Crystals of space group Pmn2_1: calculated mean nearest-neighbour distance, minimum optical phonon frequency and maximum zone-centre phonon frequency without LO shift

We have now completed MACE-MPA-0 calculations in MACE for 10 crystals of space group Pmn2_1, and the table below gives the resulting mean nearest-neighbour distance, minimum optical phonon frequency and maximum zone-centre phonon frequency without LO shift for each of them.

| crystal | mean nearest-neighbour distance (Å) | min. optical phonon at Γ (cm⁻¹) | max. phonon at Γ, no LO shift (cm⁻¹) |
|---|---|---|---|
| CoAuGe2 | 2.459 | 41.5 | 228.4 |
| MgCuO2 | 1.967 | 79.3 | 523.0 |
| Si3Ge | 2.377 | 102.3 | 404.4 |
| TiRuO4 | 1.961 | -121.5 | 696.2 |
| OsTeSe | 2.534 | 87.2 | 228.2 |
| VCo2NiSi2 | 2.299 | 88.6 | 388.5 |
| TiTaCo2Si2 | 2.397 | 115.0 | 432.1 |
| Zr2SiPb | 2.751 | 62.3 | 318.3 |
| AlInAsP | 2.444 | 67.1 | 409.6 |
| Ru2SbP | 2.483 | 84.0 | 328.4 |

In most cases, the crystals whose mean nearest-neighbour distance is larger are those whose maximum zone-centre phonon frequency without LO shift is lower. The comparison between TiTaCo2Si2 and VCo2NiSi2 runs the other way. Although the mean nearest-neighbour distance of TiTaCo2Si2 is larger, at 2.397 Å against 2.299 Å, its maximum zone-centre phonon frequency without LO shift is higher, at 432.1 cm⁻¹ against 388.5 cm⁻¹. Among these crystals, Zr2SiPb has the largest mean nearest-neighbour distance, at 2.751 Å, while TiRuO4 has the smallest, at 1.961 Å.

For the phonon frequencies collected here, a negative number marks an imaginary frequency. When one appears, the structure in this form is not a stable one.